### Elemental crystals: computed density and mean nearest-neighbour distance

For 13 elemental crystals, the density and mean nearest-neighbour distance given here come from GFN1-xTB calculations run in tblite.

```
crystal        density (g/cm³)  mean nearest-neighbour distance (Å)
Ti (hcp)                  4.34                                2.956
Ir (Fd-3m)               19.53                                2.737
Ge (hcp)                  6.57                                2.904
Pd (hcp)                 11.13                                2.762
Pd (bcc)                 11.19                                2.737
Pd (R-3m)                11.14                                2.781
Nb (fcc)                  8.06                                3.002
Rh (P6_3/mmc)            11.93                                2.715
Ge (diamond)              4.95                                2.511
Nb (bcc)                  8.09                                2.916
Ru (R-3m)                11.92                                2.672
W (fcc)                  18.09                                2.879
Ge (Ia-3)                 5.34                                2.434
```

No clear link between mean nearest-neighbour distance and density appears among these crystals.